**A table of elastic constant C11, c-axis lattice thermal conductivity at 300 K, elastic constant C12 and Young's modulus for crystals of space group P4/nmm**

This table shows the elastic constant C11, c-axis lattice thermal conductivity at 300 K, elastic constant C12 and Young's modulus of 6 crystals of space group P4/nmm. None of the values is measured: all were calculated in UPET with PET-OMat-S.

\begin{tabular}{lrrrr}
\hline
crystal & C11 (GPa) & c-axis lattice thermal conductivity at 300 K (W/(m K)) & C12 (GPa) & Young's modulus (GPa) \\
\hline
LiBeP & 165.2 & 4.8 & 2.90 & 108.79 \\
KNaTe & 31.2 & 0.8 & 4.99 & 23.42 \\
NaMgAs & 71.8 & 1.2 & 6.71 & 48.14 \\
KLiSe & 46.8 & 1.8 & 10.48 & 37.26 \\
RbLiSe & 40.7 & 0.9 & 12.49 & 33.12 \\
CaClF & 95.7 & 1.4 & 32.00 & 61.17 \\
\hline
\end{tabular}

If we compare the c-axis lattice thermal conductivity at 300 K with the Young's modulus, we see a general tendency for a higher c-axis lattice thermal conductivity at 300 K to come with a higher Young's modulus. The tendency is not without exceptions. Compare KLiSe with NaMgAs: the c-axis lattice thermal conductivity at 300 K of KLiSe, 1.8 W/(m K), is higher than the 1.2 W/(m K) of NaMgAs, and yet the Young's modulus of KLiSe, 37.26 GPa, is lower than that of NaMgAs, 48.14 GPa.

The c-axis lattice thermal conductivity at 300 K of LiBeP, 4.8 W/(m K), is the highest in the table, while that of KNaTe, 0.8 W/(m K), is the lowest. Among the crystals, 3 contain lithium. Their mean c-axis lattice thermal conductivity at 300 K is 2.5 W/(m K), against 1.1 W/(m K) for the other crystals.